## Calculated bulk moduli of crystals that contain cobalt

We calculated the bulk moduli of 10 crystals that contain cobalt with r2SCAN in the unnamed plane-wave code and list the results below. The mean atomic mass is not a calculated result but follows directly from the chemical formula.

```
crystal  structure  mean atomic mass (u)  bulk modulus (GPa)
CoSn2       I4/mcm                  98.8                 116
Co3Al        Pm-3m                  50.9                 154
Co3Ga     P6_3/mmc                  61.6                 161
CoGe         P2_13                  65.8                 171
Fe3Co       P4/mmm                  56.6                 197
BeCo         Pm-3m                  34.0                 207
Co3InN       Pm-3m                  61.1                 215
TaCo         Pm-3m                 119.9                 221
Co2C          Pnnm                  43.3                 279
WCo3         Pm-3m                  90.2                 295
```

The mean atomic mass and the bulk modulus show no clear relation in this table. The bulk modulus ranges from 116 GPa for CoSn2 to 295 GPa for WCo3.